Calculated distance to the site's neighbours and change in volume per atom of point defects in crystals that contain sulfur

Given below are distance to the site's neighbours and change in volume per atom of 12 point defects in crystals that contain sulfur, as calculated with r2SCAN using the unnamed code.

```
crystal     crystal structure                      defect  mean distance to neighbours (Å)  change in volume (%)
Zn2CdHgS4                P3m1  Sb-doped, cell of 32 atoms                             2.71                   3.4
AlGaCu2S4               I-42m  Cl-doped, cell of 32 atoms                             2.58                   2.1
ZnS               zinc blende                    12.5% Cu                             2.29                  −1.5
NbSnS2               P6_3/mmc   P-doped, cell of 32 atoms                             2.48                   0.4
Na2In3AgS6               C2/m   P-doped, cell of 36 atoms                             2.74                   0.1
ZnCd2S3                  Imm2   P-doped, cell of 30 atoms                             2.46                   0.2
MgCu2SiS4              Pmn2_1  Se-doped, cell of 32 atoms                             2.41                   1.0
Mg2Zn3S5                  R3m                    6.67% Br                             2.70                   3.7
BeAg2SiS4                 I-4   B-doped, cell of 40 atoms                             1.94                  −2.2
GeS2                    I-42d  In-doped, cell of 48 atoms                             2.46                   0.5
PtS                    P4_2/m  Cu-doped, cell of 32 atoms                             2.35                   0.0
Cu2ZnSnS4               I-42m  Bi-doped, cell of 32 atoms                             2.67                   2.7
```

A tendency is seen: as the distance to the site's neighbours rises, the change in volume per atom mostly rises with it. Against this trend, the change in volume per atom of P-doped Na2In3AgS6 (0.1 %) is smaller than that of Cl-doped AlGaCu2S4 (2.1 %), even though the distance to the site's neighbours of P-doped Na2In3AgS6 (2.74 Å) is larger than that of Cl-doped AlGaCu2S4 (2.58 Å). Of all entries, P-doped Na2In3AgS6 has the largest distance to the site's neighbours (2.74 Å) and B-doped BeAg2SiS4 the smallest (1.94 Å). With almost equal distance to the site's neighbours, 2.71 Å for Sb-doped Zn2CdHgS4 and 2.74 Å for P-doped Na2In3AgS6, the two still differ clearly in change in volume per atom (3.4 % and 0.1 %).